Calculations with PBE in Quantum ESPRESSO give the mean nearest-neighbour distance and work function of the 9 films that contain tungsten listed in the table below.

```
crystal,crystal structure,film,mean nearest-neighbour distance (Å),work function (eV)
Ta2WMo3(010),Amm2,9.2 Å,2.7294,4.62
TaW(110),CsCl type,4.6 Å,2.6730,4.62
W3Mo2(100),–,"13 Å, W at the surface",2.6466,4.34
W2Si3Ge(010),Amm2,4.6 Å,2.5718,4.61
WP(100),Pnma,8.6 Å,2.4505,4.94
WP2(100),C2/m,11.2 Å,2.4222,4.68
TaWN2(100),Imm2,7.3 Å,2.1341,4.56
TiVWN3(010),Amm2,7.1 Å,2.0477,4.11
WMo2N3(101),–,"8 Å, W at the surface",1.9650,4.98
```

If one sorts the table by mean nearest-neighbour distance, the work function shows no clear pattern along the list. The largest work function in the table belongs to WMo2N3(101) (4.98 eV), the smallest to TiVWN3(010) (4.11 eV).